The table lists band gaps for 16 crystals of space group R3m that contain sulfur, calculated with LAK in VASP. Structural relaxation was performed separately, with PBE. Mean atomic mass is listed for reference. It is determined by the formula and not by the calculations.

| crystal | mean atomic mass (u) | band gap (eV) |
|---|---|---|
| InAuTeS | 117.86 | 0.000 |
| Hg4Te2SeS | 146.07 | 0.000 |
| GaAuTeS | 106.59 | 0.000 |
| Cd5Hg3SeS7 | 91.70 | 0.344 |
| Cd4Te2SeS | 101.98 | 0.637 |
| CdHgS2 | 94.28 | 0.719 |
| Cu3TeS3Cl | 56.23 | 1.052 |
| Zn4Te2SeS | 78.47 | 1.054 |
| Pb4TeSe2S | 143.30 | 1.111 |
| Mg4CdTeS4 | 46.55 | 1.306 |
| MgZn3HgS5 | 58.13 | 1.650 |
| Zn3Cd5SeS7 | 66.35 | 1.905 |
| NaBiSeS | 85.75 | 1.972 |
| CdZnS2 | 60.48 | 2.154 |
| Mg4Te2SeS | 57.93 | 2.358 |
| Mg2Zn3S5 | 40.51 | 3.288 |

In general, where the mean atomic mass is higher, the band gap is smaller. The tendency does not hold for NaBiSeS compared with Cu3TeS3Cl. Although the mean atomic mass of NaBiSeS is higher (85.75 u against 56.23 u), its band gap, 1.972 eV, is larger than the 1.052 eV of Cu3TeS3Cl. In the series Zn4Te2SeS 1.054 eV, Cd4Te2SeS 0.637 eV, Hg4Te2SeS 0.000 eV, one element is replaced by the next one down its group at each step, and the band gap falls at every step. Mean band gap: 2.151 eV for the 4 crystals that contain magnesium, 0.912 eV for the remaining crystals.